For 15 point defects in crystals that contain tin, the change in volume per atom, distance to the site's neighbours and maximum gap near the Fermi level were calculated with rVV10 using the unnamed code. The results are collected in the following table.

| crystal | crystal structure | defect | change in volume (%) | mean distance to neighbours (Å) | max. gap near the Fermi level (eV) |
|---|---|---|---|---|---|
| GeSnSe2 | Pmn2_1 | Cl-doped, cell of 32 atoms | -0.60 | 2.89 | 0.5 |
| SnS | Pnma | Br-doped, +2.4% biaxial strain in the (100) plane, cell of 32 atoms | 0.75 | 3.08 | 1.0 |
| Sn3F8 | P2_1/c | Ge-doped, cell of 44 atoms | -1.39 | 1.85 | 3.2 |
| SnBiSbTe4 | C2/m | Ag-doped, cell of 42 atoms | -1.69 | 3.09 | 0.3 |
| Ga2SnI6 | R3 | Pb-doped, cell of 36 atoms | 0.23 | 3.30 | 1.6 |
| GeSnI2Br2 | P2/m | Bi-doped, cell of 24 atoms | 0.57 | 3.19 | 1.3 |
| Pt2Sn3S10 | C2/m | Cl-doped, cell of 45 atoms | -0.08 | 2.80 | 0.8 |
| Ge2SnPbSe4 | Pm | 12.5% Cl, +2.25% biaxial strain in the (001) plane | -1.41 | 2.86 | 0.6 |
| Ge3SnSe3S | Pm | Br-doped, cell of 32 atoms | -0.34 | 2.98 | 0.8 |
| SnS2 | CdI2 type | Sc-doped, cell of 27 atoms | -2.08 | 2.62 | 0.7 |
| Ge4SnTe4S | R3m | Br-doped, cell of 30 atoms | -0.96 | 3.04 | 0.7 |
| SnPbTeSe | R3m | Cu-doped, cell of 28 atoms | -2.25 | 3.12 | 0.4 |
| SnC | P6_3mc | 25% V, +0.8% biaxial strain in the (0001) plane | -4.30 | 2.07 | 0.4 |
| Sn2SeS | Pmn2_1 | Cl-doped, cell of 32 atoms | -0.04 | 2.96 | 0.6 |
| Sn2AsPCl2 | Pm | 12.5% S | 0.26 | 2.59 | 1.2 |

Of all crystals listed, Ge-doped Sn3F8 shows the largest maximum gap near the Fermi level (3.2 eV). At the other end of the range stands Ag-doped SnBiSbTe4, with 0.3 eV. Crystals with a larger change in volume per atom tend to have a larger maximum gap near the Fermi level as well, although the relation is not strict. Against this tendency, Cl-doped Sn2SeS has a larger change in volume per atom than Ge-doped Sn3F8 (-0.04 % and -1.39 %) but a smaller maximum gap near the Fermi level (0.6 eV and 3.2 eV). A similar change in volume per atom does not imply a similar maximum gap near the Fermi level. For Ge-doped Sn3F8 and Ge2SnPbSe4 with 12.5% Cl, the change in volume per atom is -1.39 % and -1.41 %, respectively, while the maximum gap near the Fermi level is 3.2 eV and 0.6 eV.